For 8 crystals that contain zirconium, the formation energy, mean nearest-neighbour distance and density listed here were calculated with MACE-MPA-0, using MACE. Only the mean atomic mass was not calculated, since it follows directly from the formula.

| crystal | structure | mean atomic mass (u) | formation energy (eV/atom) | mean nearest-neighbour distance (Å) | density (g/cm³) |
|---|---|---|---|---|---|
| Zr2V3Fe | R-3m | 65 | -0.1061 | 2.72 | 6.8 |
| ZrSe2 | I4_1/amd | 83 | -1.1867 | 2.68 | 5.0 |
| ZrTaSi2 | Pm | 82 | -0.6886 | 2.54 | 8.3 |
| ZrHfCoP | P2_1/m | 90 | -0.9367 | 2.49 | 9.2 |
| Ba2ZrSnO6 | P4/mmm | 58 | -2.8564 | 2.27 | 6.4 |
| SrZr2SnO6 | P4/mmm | 48 | -2.8834 | 2.27 | 5.5 |
| Sr2ZrPbO6 | I4/m | 57 | -2.6261 | 2.22 | 6.4 |
| ZrRu2N3 | I4/mmm | 56 | -0.2314 | 2.02 | 8.2 |

Where the mean atomic mass is higher, the mean nearest-neighbour distance is usually larger too. For ZrHfCoP, the mean atomic mass of 90 u exceeds the 65 u of Zr2V3Fe, yet its mean nearest-neighbour distance is smaller, 2.49 Å against 2.72 Å, contrary to the trend. With 2.72 Å, Zr2V3Fe has the largest mean nearest-neighbour distance in the table, and ZrRu2N3 has the smallest, at 2.02 Å.